Elastic constant C11, minimum optical phonon frequency and elastic constant C13 of crystals of four elements

The following table collects the elastic constant C11, minimum optical phonon frequency and elastic constant C13 for 13 crystals of four elements. Every entry comes from a calculation with PET-OMat-S in UPET.

<table>
<tr><th>crystal</th><th>structure</th><th>C11 (GPa)</th><th>min. optical phonon at Γ (cm⁻¹)</th><th>C13 (GPa)</th></tr>
<tr><td>BeCd2Te2Se</td><td>I-4m2</td><td>72.8</td><td>42.1</td><td>36</td></tr>
<tr><td>InAgSeS</td><td>R3m</td><td>103.9</td><td>62.3</td><td>44</td></tr>
<tr><td>TiVMnRu</td><td>P4mm</td><td>402.4</td><td>152.4</td><td>117</td></tr>
<tr><td>ScAlBi2O6</td><td>R3</td><td>229.2</td><td>79.3</td><td>47</td></tr>
<tr><td>Si5SnPbC5</td><td>P3</td><td>286.3</td><td>103.5</td><td>55</td></tr>
<tr><td>Sc2TiS4Cl2</td><td>I4/mmm</td><td>88.3</td><td>−51.6</td><td>12</td></tr>
<tr><td>CaAl2SiPb</td><td>P3m1</td><td>69.1</td><td>55.2</td><td>33</td></tr>
<tr><td>Ta2CoNiSi2</td><td>R3m</td><td>315.8</td><td>105.2</td><td>136</td></tr>
<tr><td>MnNiPI</td><td>P3m1</td><td>66.9</td><td>34.8</td><td>7</td></tr>
<tr><td>TaRuCN</td><td>P-6</td><td>227.2</td><td>−89.8</td><td>224</td></tr>
<tr><td>CaZnTeSe</td><td>R3m</td><td>50.5</td><td>35.4</td><td>25</td></tr>
<tr><td>Ca3Ag3SbAs2</td><td>P-62m</td><td>94.1</td><td>57.4</td><td>41</td></tr>
<tr><td>Zr3Al2W3C4</td><td>P-3m1</td><td>306.7</td><td>49.9</td><td>127</td></tr>
</table>

There is a clear tendency here: where the elastic constant C11 is higher, the elastic constant C13 is usually higher too. An exception appears with TiVMnRu and TaRuCN. Although TiVMnRu has the higher elastic constant C11 (402.4 GPa against 227.2 GPa), its elastic constant C13 of 117 GPa is lower than the 224 GPa of TaRuCN. A further exception is found with Sc2TiS4Cl2 and CaAl2SiPb. Of the two, Sc2TiS4Cl2 has the higher elastic constant C11, 88.3 GPa compared with 69.1 GPa for CaAl2SiPb, but its elastic constant C13 is lower, at 12 GPa against 33 GPa. The elastic constant C11 alone does not settle the elastic constant C13. For ScAlBi2O6 and TaRuCN, the elastic constant C11 is 229.2 GPa and 227.2 GPa, nearly equal, but the elastic constant C13 is 47 GPa and 224 GPa. Of all the crystals listed, TiVMnRu has the highest elastic constant C11, 402.4 GPa, while CaZnTeSe has the lowest, 50.5 GPa. If we pick out the 3 crystals that contain calcium, their mean elastic constant C11 is 71.2 GPa, compared with 209.9 GPa for the remaining ones. Before going on, check the phonon frequencies for negative values. A negative value here means the frequency is imaginary, and that in turn means the structure is not stable in this form.